## Crystals of space group I-4m2: computed band gap, volume per atom, formation energy and bulk modulus

I calculated the band gap, volume per atom, formation energy and bulk modulus of 9 crystals of space group I-4m2 with PBEsol in VASP 6.6.1. The results are in the table.

| crystal | band gap (eV) | volume per atom (Å³) | formation energy (eV/atom) | bulk modulus (GPa) |
|---|---|---|---|---|
| Ga4InSb3As2 | 0.00 | 27.29 | -0.13 | 55 |
| AlB2Sb2P | 0.00 | 18.61 | 0.30 | 89 |
| Hg3SeS2 | 0.00 | 26.65 | -0.18 | 57 |
| Zn4CdSe3S2 | 1.19 | 22.12 | -0.68 | 67 |
| Si9Sn | 0.16 | 21.30 | 0.06 | 86 |
| In2CuPS2 | 0.00 | 22.30 | -0.39 | 72 |
| PdPtSi | 0.00 | 15.16 | -0.72 | 207 |
| Be5SeS4 | 2.65 | 14.70 | -1.03 | 93 |
| Al2InAsN2 | 0.00 | 15.62 | -0.42 | 121 |

In most cases, the crystal with the higher bulk modulus has the smaller volume per atom. Compare In2CuPS2 with Zn4CdSe3S2: bulk modulus 72 GPa against 67 GPa, volume per atom 22.30 Å³ against 22.12 Å³. The bulk modulus of In2CuPS2 is higher, and still its volume per atom is larger. Of the crystals in the table, PdPtSi has the highest bulk modulus, 207 GPa, and Ga4InSb3As2 the lowest bulk modulus, 55 GPa.